Below are calculated minimum direct gap and effective hole mass for 7 crystals of four elements. Method: r2SCAN+rVV10, program: the unnamed code. Structures: relaxed earlier with rVV10, then used as they were. The mean atomic mass column isn't a calculated result. It follows directly from the formula.

| crystal | minimum direct gap (eV) | mean atomic mass (u) | hole mass (mₑ) |
|---|---|---|---|
| GeBi2Te2S2 (R3m) | 0.746 | 115.7 | 1.41 |
| Ge3SnSe2S2 (Pm) | 1.447 | 69.8 | 0.54 |
| Ge4Te2SeS (Pm) | 0.874 | 82.1 | 0.51 |
| Pt2Sn2Se5S3 (Pm) | 1.194 | 93.2 | 0.44 |
| Sn4Te2SeS (Pm) | 0.926 | 105.1 | 0.37 |
| Pb4Te2SeS (Pm) | 0.840 | 149.4 | 0.18 |
| GeSnBi4Te8 (C2/m) | 0.635 | 146.3 | 0.10 |

On the whole, mean atomic mass goes down as minimum direct gap goes up: where the minimum direct gap is larger, the mean atomic mass tends to be lower. Compare Pt2Sn2Se5S3 and Ge4Te2SeS: Pt2Sn2Se5S3 has a minimum direct gap of 1.194 eV and Ge4Te2SeS one of 0.874 eV, so Pt2Sn2Se5S3 has the larger minimum direct gap. Its mean atomic mass is higher, though: 93.2 u for Pt2Sn2Se5S3, 82.1 u for Ge4Te2SeS.